Densities computed for crystals of two elements

The following table gives calculated densities for 10 crystals of two elements. The calculations used RPBE+D4 and were carried out with VASP 6.6.1. The mean atomic mass is not a calculated result. It follows directly from the chemical formula.

| crystal | structure | mean atomic mass (u) | density (g/cm³) |
|---|---|---|---|
| SnTe | CsCl type | 123 | 7.6 |
| GaN | zinc blende | 42 | 6.2 |
| TaAs | I4_1md | 128 | 12.4 |
| TiCo | CsCl type | 53 | 6.8 |
| BN | wurtzite | 12 | 3.5 |
| TlBi2 | P6/mmm | 207 | 11.1 |
| WC | Cmmm | 98 | 14.4 |
| CO2 | I-42d | 15 | 3.2 |
| PtSe2 | CdI2 type | 118 | 10.4 |
| GaP | wurtzite | 50 | 4.3 |

- Within the table, the density is highest for WC, at 14.4 g/cm³, and lowest for CO2, at 3.2 g/cm³.
- The density and the mean atomic mass broadly increase together: where the density is higher, the mean atomic mass is usually higher.
- WC and SnTe run against the tendency: with a density of 14.4 g/cm³ against 7.6 g/cm³, WC has the higher density, whereas its mean atomic mass, 98 u against 123 u, is lower.
- That SnTe is less dense than WC while having heavier atoms is explained by the space they occupy. Each atom of SnTe takes up 26.95 Å³, against 11.29 Å³ in WC.